The table covers 13 crystals of space group P6_3/m that contain oxygen. Their density, mean nearest-neighbour distance and band gap were not measured but calculated, using PBEsol as implemented in VASP. The column of mean atomic mass was derived from the chemical formula alone and was not calculated.

```
crystal,density (g/cm³),mean nearest-neighbour distance (Å),band gap (eV),mean atomic mass (u)
Ba4Ta2O9,6.617,2.15,4.04,70
SiN2O7,2.868,1.40,0.00,17
SiAs2O7,3.702,1.71,3.13,29
LaH3O3,4.586,1.20,3.68,27
YH3O3,3.965,1.18,3.78,20
InH3O3,4.317,1.16,2.53,24
BaGaBCl2O3,4.266,1.91,4.29,42
BaGaBO3F2,5.160,1.77,5.21,38
BaGaBH2O3,4.678,1.66,3.42,33
Ge3Bi2O9,6.228,1.81,2.93,56
Ce3TaCl3O6,6.880,2.29,0.00,62
ScH3O3,3.021,1.16,4.33,14
SiP2O7,2.862,1.55,6.00,20
```

The series ScH3O3 1.16 Å, YH3O3 1.18 Å, LaH3O3 1.20 Å differed in only one element, taken from successive rows of one group, and its mean nearest-neighbour distance increased step by step. In most pairs of crystals, the one with the higher mean atomic mass also had the larger mean nearest-neighbour distance. InH3O3 and SiN2O7 did not fit this. The mean atomic mass of InH3O3 was higher (24 u against 17 u), but its mean nearest-neighbour distance, 1.16 Å, was smaller than the 1.40 Å of SiN2O7. Likewise, LaH3O3 had a higher mean atomic mass than SiP2O7, 27 u compared with 20 u. Its mean nearest-neighbour distance, at 1.20 Å, was nevertheless smaller than the 1.55 Å recorded for SiP2O7.